Crystals of two elements: densities of states near the Fermi level

For this part of the report, 7 crystals of two elements were calculated with LDA in GPAW, and their densities of states near the Fermi level are given in the table. The crystal structures used here had been relaxed beforehand with r2SCAN. No calculation was needed for the mean atomic mass, as it was obtained from the formula of each crystal.

```
crystal  structure  mean atomic mass (u)  DOS within 0.2 eV of the Fermi level (states/eV per atom)
LaCu5       P6/mmm                  76.1                                                       0.69
Mn2Sb       P4/nmm                  77.2                                                       1.16
Cu7W         Fm-3m                  78.6                                                       1.04
RuSn2       I4/mcm                 112.8                                                       0.67
Zr2Ir       I4/mcm                 124.9                                                       1.11
In5Hg        P-6m2                 129.1                                                       0.46
LiHf5        P-62m                 149.9                                                       1.15
```

At the top end, the density of states near the Fermi level of Mn2Sb was 1.16 states/eV per atom. At the bottom end was In5Hg, with a density of states near the Fermi level of 0.46 states/eV per atom. Sorting the crystals by mean atomic mass did not bring them into any recognisable order of density of states near the Fermi level. LaCu5 (76.1 u) and Mn2Sb (77.2 u) were nearly matched in mean atomic mass, but not in density of states near the Fermi level, where LaCu5 had 0.69 states/eV per atom and Mn2Sb had 1.16 states/eV per atom.